### Comparing point defects in crystals that contain manganese by defect formation energy, maximum gap near the Fermi level and maximum atomic spin moment

For 12 point defects in crystals that contain manganese we calculated the defect formation energy, maximum gap near the Fermi level and maximum atomic spin moment with PBE in Quantum ESPRESSO 7.5, and the results are in the table below.

```
crystal     crystal structure                                                              defect  defect formation energy (eV)  max. gap near the Fermi level (eV)  max. spin moment of an atom (μB)
Mg4MnO5                  R-3m                           O vacancy (site 3 of 3), cell of 39 atoms                          6.55                                0.27                              4.15
TiMnO3                    R3c                                        Mn vacancy, cell of 39 atoms                          1.16                                0.34                              3.89
Ti2MnNiO6                  R3                                 Mn-on-Ni antisite, cell of 40 atoms                         −1.78                                0.40                              3.87
MgMnF4                   Cmmm                 F vacancy (next to 1 Mg and 2 Mn), cell of 23 atoms                          5.52                                0.63                              4.20
MnO                      R-3m                                   Li interstitial, cell of 29 atoms                          1.72                                0.64                              3.88
LiNbMnO4               P4_322                                        Mn vacancy, cell of 27 atoms                          1.54                                0.68                              3.79
Li2MgMn3O8               R-3m                                    F interstitial, cell of 29 atoms                          0.51                                0.83                              2.38
MgTi2MnO6                  R3                                 Ti-on-Mn antisite, cell of 40 atoms                         −1.86                                0.84                              3.91
MnZnF4                   Cmmm                 F vacancy (next to 2 Mn and 1 Zn), cell of 23 atoms                          4.87                                0.89                              4.05
K3Mn2Cl7               I4/mmm                          K vacancy (12-fold site), cell of 23 atoms                          3.31                                0.99                              4.18
MnS                     I-4m2  S vacancy, +2% biaxial strain in the (001) plane, cell of 31 atoms                          2.49                                1.16                              3.99
Mg3MnTe4                P-4m2                         Te vacancy (next to 4 Mg), cell of 31 atoms                          3.57                                1.18                              4.22
```

There is a rough trend that the maximum atomic spin moment is larger where the defect formation energy is higher. The Mn vacancy in LiNbMnO4 and the Ti-on-Mn antisite in MgTi2MnO6 do not follow this. The defect formation energy of the Mn vacancy in LiNbMnO4 is higher (1.54 eV versus −1.86 eV), but its maximum atomic spin moment of 3.79 μB is smaller than the 3.91 μB of the Ti-on-Mn antisite in MgTi2MnO6. The maximum atomic spin moment ranges from 2.38 μB for the F interstitial in Li2MgMn3O8 up to 4.22 μB for the Te vacancy in Mg3MnTe4.